Here are 12 films with (110) faces that contain carbon with their surface energy and mean nearest-neighbour distance. These values come from PET-OMat-S calculations run in UPET.

| crystal | crystal structure | film | surface energy (J/m²) | mean nearest-neighbour distance (Å) |
|---|---|---|---|---|
| Si2C(110) | Imma | 3.8 Å | 1.044 | 1.8168 |
| W6C5(110) | C2/m | 8.7 Å | 1.838 | 2.0346 |
| Nb2Cr2CN(110) | P4mm | 4.3 Å | 1.717 | 2.0445 |
| Ti4CN3(110) | P4/mmm | 4.3 Å | 1.351 | 2.0643 |
| Si4C(110) | C2/m | 9.5 Å | 1.003 | 2.1137 |
| TaC(110) | rock salt | 9.5 Å | 2.855 | 2.1724 |
| HfTaNbC3(110) | I4mm | 4.5 Å | 1.534 | 2.1799 |
| Hf3C2N(110) | I4/mmm | 4.6 Å | 1.583 | 2.1894 |
| HfTaC2(110) | P4/mmm | 6.8 Å | 1.469 | 2.2356 |
| Hf4NbC5(110) | I4/mmm | 6.9 Å | 1.628 | 2.2586 |
| Zr2CN(110) | P4/mmm | 9.3 Å | 1.280 | 2.2630 |
| ZrHfC2(110) | P4/mmm | 7.0 Å | 1.666 | 2.2829 |

If you sort by surface energy, TaC(110) comes out on top with 2.855 J/m² and Si4C(110) at the bottom with 1.003 J/m². There is no clear trend linking surface energy and mean nearest-neighbour distance among the entries here. The mean surface energy is 1.953 J/m² for the 3 crystals that contain tantalum and 1.457 J/m² for all the others.